Each of the 13 crystals of space group R32 in the table has been treated with SevenNet-l3i5 in SevenNet 0.13.0, and the elastic constant C44, density, transverse speed of sound and shear modulus given there are the results of these calculations.

| crystal | C44 (GPa) | density (g/cm³) | transverse speed of sound (km/s) | shear modulus (GPa) |
|---|---|---|---|---|
| AlInSe3 | 13.20 | 5.27 | 1.85 | 18.1 |
| IrRu5 | 95.45 | 13.75 | 2.60 | 92.9 |
| AlInS3 | 22.13 | 3.91 | 2.70 | 28.4 |
| Al2PbB2O7 | 14.04 | 3.76 | 2.79 | 29.3 |
| Ta2WN3 | 126.32 | 15.50 | 3.07 | 145.8 |
| VW2N3 | 98.37 | 12.88 | 3.07 | 121.8 |
| Nb3V3As2 | 94.67 | 7.82 | 3.23 | 81.4 |
| Ta2VN3 | 115.42 | 12.13 | 3.23 | 126.7 |
| AlInO3 | 77.78 | 5.78 | 3.80 | 83.7 |
| ScGaO3 | 66.64 | 4.90 | 3.90 | 74.5 |
| KBe2BH2O3 | 16.52 | 1.77 | 4.50 | 35.8 |
| Sc3AlO6 | 83.87 | 3.85 | 4.65 | 83.2 |
| VCr2N3 | 175.18 | 6.59 | 5.26 | 182.5 |

The table shows a general tendency for the elastic constant C44 to rise with the density, even if individual crystals depart from it. The tendency is not without exceptions. Thus IrRu5 has a higher density than VCr2N3 (13.75 g/cm³ against 6.59 g/cm³), yet its elastic constant C44 is lower: 95.45 GPa compared with 175.18 GPa.